## Crystals that contain tungsten, with computed bulk modulus, band gap and minimum optical phonon frequency

The following values of bulk modulus, band gap and minimum optical phonon frequency were computed for 17 crystals that contain tungsten. All calculations were performed with rVV10 in the unnamed code.

\begin{tabular}{lrrrr}
\hline
crystal & structure & bulk modulus (GPa) & band gap (eV) & min. optical phonon at Γ (cm⁻¹) \\
\hline
Ag2WSe4 & I-42m & 24.8 & 1.0 & 37.87 \\
WMoSe6 & Amm2 & 34.8 & 0.0 & 38.06 \\
NbWTe4 & P-6m2 & 38.9 & 0.0 & 21.16 \\
TaWTe4 & P-6m2 & 39.3 & 0.0 & 19.84 \\
W3Te5O & Cm & 40.5 & 0.7 & 48.84 \\
WTe2 & R3m & 40.5 & 0.9 & 116.22 \\
WTe2 & P6\_3/mmc & 40.8 & 0.8 & 20.94 \\
W3Te5Se & Cm & 41.3 & 0.8 & 27.88 \\
ZrWTe2S2 & P-6m2 & 43.1 & 0.0 & 20.45 \\
NbWSe4 & P-6m2 & 49.1 & 0.0 & 20.13 \\
WSe2 & R3m & 51.3 & 0.9 & 163.98 \\
TaW3Se2S6 & P3m1 & 56.9 & 0.0 & 14.41 \\
W4TeS7 & P3m1 & 57.6 & 0.2 & 15.52 \\
TaWS4 & P-6m2 & 58.0 & 0.0 & 20.92 \\
WMoO6 & P2\_1/m & 64.6 & 1.4 & 43.71 \\
WMoO6 & Pm & 65.0 & 1.5 & 81.20 \\
W2MoO6 & P3m1 & 109.8 & 0.2 & 21.44 \\
\hline
\end{tabular}

Crystals with a higher minimum optical phonon frequency are generally found to have a larger band gap as well, although the trend is not followed in every case. An exception to this is found in WMoSe6 and WTe2 (P6_3/mmc). The minimum optical phonon frequency of WMoSe6 is higher (38.06 cm⁻¹ against 20.94 cm⁻¹), yet its band gap is smaller, at 0.0 eV compared with 0.8 eV. The minimum optical phonon frequency ranges from 14.41 cm⁻¹ for TaW3Se2S6 to 163.98 cm⁻¹ for WSe2. If WTe2 (P6_3/mmc) is compared with TaWS4, the values of minimum optical phonon frequency, 20.94 cm⁻¹ and 20.92 cm⁻¹, are seen to be close, while those of band gap, 0.8 eV and 0.0 eV, are not.